# Calculated defect formation energy and maximum shift of a host atom of platinum vacancies

Here we present defect formation energy and maximum shift of a host atom for 13 platinum vacancies, all calculated with PBE in VASP 6.6.1.

| crystal | crystal structure | defect | defect formation energy (eV) | max. shift of a host atom (Å) |
|---|---|---|---|---|
| PtSi | Pnma | Pt vacancy, cell of 31 atoms | 0.3 | 0.25 |
| AlAuPt10P2 | Pmmm | Pt vacancy (12-fold site), cell of 27 atoms | 0.8 | 0.24 |
| CuPt7 | Fm-3m | Pt vacancy (next to 2 Cu and 10 Pt), cell of 31 atoms | 1.2 | 0.09 |
| PdPt | P4/mmm | Pt vacancy, −0.75% biaxial strain in the (001) plane, cell of 31 atoms | 1.3 | 0.06 |
| GaCu6Pt | P4/mmm | Pt vacancy, cell of 31 atoms | 1.6 | 0.06 |
| NaPt2 | cubic Laves | Pt vacancy, cell of 23 atoms | 1.7 | 0.10 |
| CuPt | R-3m | Pt vacancy, cell of 31 atoms | 1.8 | 0.05 |
| MgPtSb | half-Heusler | Pt vacancy, cell of 23 atoms | 1.9 | 0.07 |
| PtTe2 | CdI2 type | Pt vacancy, cell of 26 atoms | 1.9 | 0.05 |
| BaPt2S3 | P4_12_12 | Pt vacancy, cell of 23 atoms | 2.4 | 0.41 |
| Al3CuPt | P3m1 | Pt vacancy, cell of 29 atoms | 3.1 | 0.16 |
| CaPtO3 | Cmcm | Pt vacancy, cell of 29 atoms | 3.7 | 0.57 |
| PtS2 | – | Pt vacancy, sheet, cell of 35 atoms | 5.0 | 0.12 |

In this table, the maximum shift of a host atom and the defect formation energy show no clear relation. We consider neutral defects only, and their energies assume atoms are exchanged with the pure elements.